Single layers: effective electron mass and band gap

Below are 12 single layers with their effective electron mass and band gap. All values were calculated with r2SCAN+rVV10 using VASP 6.6.1. The crystal structures were relaxed beforehand with PBE+D3(BJ).

| crystal | electron mass (mₑ) | band gap (eV) |
|---|---|---|
| GaIn5Te2Se4 | 0.190 | 1.45 |
| Ga2InSe2S | 0.223 | 2.33 |
| CdI2 | 0.468 | 2.85 |
| Mg4H2O5 | 0.874 | 3.29 |
| Hf2SeS3 | 0.405 | 1.16 |
| AuI | 1.221 | 1.94 |
| PtSnSe3S | 0.476 | 0.97 |
| GaInS2 | 0.235 | 2.44 |
| InBrO | 0.362 | 2.92 |
| WS2 | 0.314 | 2.06 |
| Ta2Se5 | 0.377 | 1.05 |
| MoS2 | 0.471 | 1.90 |

- Sorting by band gap gives no recognisable order in effective electron mass.
- The 3 crystals that contain gallium have a mean effective electron mass of 0.216 mₑ, the others one of 0.552 mₑ.
- The largest effective electron mass in the table belongs to AuI (1.221 mₑ), the smallest to GaIn5Te2Se4 (0.190 mₑ).